## Density of states near the Fermi level, change in volume per atom and distance to the site's neighbours of point defects in crystals that contain tungsten

PBE calculations in VASP give the density of states near the Fermi level, change in volume per atom and distance to the site's neighbours of the 16 point defects in crystals that contain tungsten listed here.

| crystal | crystal structure | defect | DOS within 0.4 eV of the Fermi level (states/eV per atom) | change in volume (%) | mean distance to neighbours (Å) |
|---|---|---|---|---|---|
| W | bcc | 12.5% Co | 0.7 | -3.3 | 2.728 |
| W2As3 | C2/m | 8.33% Si | 0.4 | -1.0 | 2.564 |
| WC | WC type | 12.5% Mo | 0.2 | -0.1 | 2.211 |
| WSiGe2O8 | Immm | 6.25% N | 0.2 | -0.1 | 1.890 |
| NbWCN | P3m1 | 25% Ta | 0.3 | 0.1 | 2.238 |
| WSi2 | I4/mmm | 11.1% Ti | 0.2 | 0.3 | 2.629 |
| Nb3W3C5 | Cm | 6.67% B | 0.4 | 0.4 | 2.213 |
| VW | Cmmm | 6.25% Ti | 0.9 | 0.5 | 2.718 |
| TiWSi2 | P-6m2 | 12.5% Ga | 0.6 | 0.7 | 2.828 |
| TiWPC | P-6m2 | As-doped, cell of 32 atoms | 0.4 | 0.7 | 2.558 |
| TaWMo2P4 | Pmm2 | 12.5% As, −0.8% biaxial strain in the (001) plane | 0.4 | 1.1 | 2.516 |
| TaNbW2 | P2/m | 25% Zr | 0.8 | 1.1 | 2.843 |
| WB | I4_1/amd | 6.25% P | 0.3 | 2.1 | 2.123 |
| WSi2C3 | P3m1 | As-doped, cell of 48 atoms | 0.3 | 2.8 | 2.215 |
| Nb2WCN2 | P3m1 | Cl-doped, cell of 24 atoms | 0.2 | 3.1 | 2.343 |
| W4MoN5 | Amm2 | 20% S | 0.5 | 12.0 | 2.622 |

The change in volume per atom ranges from -3.3 % for W with 12.5% Co to 12.0 % for W4MoN5 with 20% S. Sorting by density of states near the Fermi level leaves the change in volume per atom without any clear pattern. For the 3 crystals that contain nitrogen, the mean change in volume per atom is 5.1 %. For the rest it is 0.4 %.